**Computed mean nearest-neighbour distance and surface energy for films that contain cobalt**

The table lists the mean nearest-neighbour distance and surface energy of 13 films that contain cobalt. All values come from calculations with MEAM in LAMMPS 22 Jul 2025.

| crystal | crystal structure | film | mean nearest-neighbour distance (Å) | surface energy (J/m²) |
|---|---|---|---|---|
| CoPt(11-20) | R-3m | 8.0 Å | 2.581 | 2.30 |
| AlCo(110) | CsCl type | 8.0 Å | 2.406 | 1.79 |
| Al7Co(110) | P2/m | 9.6 Å | 2.587 | 0.67 |
| CoCu(10-10) | P-3m1 | 8.7 Å | 2.468 | 1.59 |
| Fe3Co2Ni(010) | Cmmm | 5.8 Å | 2.448 | 2.28 |
| CoNi3(0001) | P6_3/mmc | 6.0 Å | 2.464 | 1.61 |
| CoPd(10-10) | R-3m | 3.8 Å | 2.505 | 1.90 |
| MnCo(110) | CsCl type | 6.0 Å | 2.402 | 1.81 |
| CoCu2(311) | fluorite | 4.9 Å | 2.344 | 0.47 |
| MnFe2Co(010) | Imm2 | 8.1 Å | 2.438 | 2.12 |
| MnCo3(110) | Pmmm | 6.1 Å | 2.456 | 1.74 |
| Fe2CoNi(100) | I-4m2 | 7.0 Å | 2.462 | 2.30 |
| FeCo(010) | Cmmm | 15.9 Å | 2.433 | 2.20 |

At 2.587 Å, the mean nearest-neighbour distance of Al7Co(110) is the largest in the table. The smallest mean nearest-neighbour distance belongs to CoCu2(311), with 2.344 Å. Knowing the mean nearest-neighbour distance of a crystal here says little about its surface energy.